**Calculated mean nearest-neighbour distance, formation energy and density for crystals that contain tin**

Mean nearest-neighbour distance, formation energy and density of 11 crystals that contain tin, from SevenNet-l3i5 calculations in SevenNet. The mean atomic mass is not a calculated result. It follows from the formula.

```
crystal      structure  mean atomic mass (u)  mean nearest-neighbour distance (Å)  formation energy (eV/atom)  density (g/cm³)
NaLaSn2O6       P4/mmm                  49.5                               2.1956                     −2.0784             6.04
CeSnO4        I4_1/amd                  53.8                               2.0213                     −2.3409             5.77
Hf2Sn2SeS7          Cm                  74.8                               2.5769                     −0.9414             5.08
Sn2Pb3O7        I4/mmm                  80.9                               2.1980                     −1.2877             8.96
Ge3Sn            P-4m2                  84.1                               2.5393                      0.0141             5.31
Cu2AgSn             Pm                  88.4                               2.6873                      0.0325             9.05
Sn4Se3S           Imma                  93.0                               2.9634                     −0.4216             5.70
ReSnTe2S2         Imm2                 104.0                               2.5327                     −0.2956             6.05
Sn2TeSe           R-3m                 111.0                               3.0969                     −0.3604             6.11
NiCu4Au3Sn4       Amm2                 114.9                               2.6448                     −0.0801            10.61
Ta6SnSb           Pm-3                 165.8                               2.7315                     −0.0788            14.66
```

Mostly, a crystal with a larger mean nearest-neighbour distance also has a higher mean atomic mass. Against the trend, Sn4Se3S has a larger mean nearest-neighbour distance than NiCu4Au3Sn4, 2.9634 Å against 2.6448 Å, while its mean atomic mass of 93.0 u is lower than the 114.9 u of NiCu4Au3Sn4.